# Table of band gaps for crystals that contain indium

The following 7 crystals that contain indium were calculated with PBEsol in SIESTA 5.4.2, and the table gives their band gaps. Mean atomic masses follow from the formula of each crystal and are not results of the calculations.

| crystal | structure | band gap (eV) | mean atomic mass (u) |
|---|---|---|---|
| YAl3In2N6 | Cm | 1.624 | 40.3 |
| In2O3 | C2/m | 0.762 | 55.5 |
| In2CuAgS4 | I-4 | 0.210 | 66.2 |
| In2CdGeP4 | I-42m | 0.698 | 67.3 |
| In3As2N | I-4m2 | 0.000 | 84.7 |
| InRh | CsCl type | 0.000 | 108.9 |
| InNiAu | P6_3/mmc | 0.000 | 123.5 |

There is a tendency for the band gap to be smaller in crystals whose mean atomic mass is higher, with some exceptions. A counterexample is In2CdGeP4 against In2CuAgS4: its mean atomic mass is higher (67.3 u against 66.2 u), but its band gap of 0.698 eV is larger than the 0.210 eV of In2CuAgS4.